Here are formation energy and minimum direct gap for 17 crystals that contain arsenic. None of these are measured. They were calculated with PBE in Quantum ESPRESSO. Note on the mass column: it is taken from the formula, not from the calculations.

| crystal | structure | formation energy (eV/atom) | minimum direct gap (eV) | mean atomic mass (u) |
|---|---|---|---|---|
| Al2GaSb2As | Imm2 | -0.236 | 0.4 | 73.7 |
| Al4Ga3As6P | Cm | -0.437 | 1.2 | 57.0 |
| Al3As2P | I-4m2 | -0.530 | 1.8 | 43.6 |
| AlIn3As2P2 | Amm2 | -0.297 | 0.4 | 72.9 |
| AlIn2As2P | Imm2 | -0.323 | 0.3 | 72.9 |
| AlGa3InAs5 | Imm2 | -0.344 | 0.2 | 72.6 |
| CaZn2As2 | P-3m1 | -0.663 | 0.4 | 64.1 |
| Al4GaIn2As7 | Imm2 | -0.385 | 0.5 | 66.6 |
| Al5Ga2As5P2 | R3m | -0.480 | 1.1 | 50.8 |
| Ga4AsP3 | P3m1 | -0.392 | 0.9 | 55.8 |
| Y4AsClO4 | P2/m | -2.996 | 1.3 | 53.0 |
| Y4CdAs4S | R3m | -0.955 | 1.5 | 80.0 |
| Ga4In4As3P5 | Cm | -0.290 | 0.3 | 69.9 |
| AlIn2As2P | Cm | -0.327 | 0.5 | 72.9 |
| Al2AsP | P2_13 | -0.395 | 0.7 | 40.0 |
| Al7GaAs4P4 | Pmm2 | -0.532 | 1.3 | 42.6 |
| TaAsO4 | Cmmm | -1.933 | 1.3 | 53.3 |

Al2GaSb2As has the highest formation energy, at -0.236 eV/atom. Y4AsClO4 has the lowest, at -2.996 eV/atom. As a rule, a larger minimum direct gap comes with a lower formation energy. The rule is not strict. Compare Ga4AsP3 with CaZn2As2. Ga4AsP3 has the larger minimum direct gap: 0.9 eV against 0.4 eV. Its formation energy is higher, though: -0.392 eV/atom against -0.663 eV/atom. A further exception is Al2GaSb2As compared with AlGa3InAs5. Al2GaSb2As has a larger minimum direct gap (0.4 eV vs. 0.2 eV), but its formation energy is higher (-0.236 eV/atom vs. -0.344 eV/atom). Consider the 11 crystals that contain aluminium. On average their formation energy is -0.390 eV/atom. The remaining crystals average -1.205 eV/atom.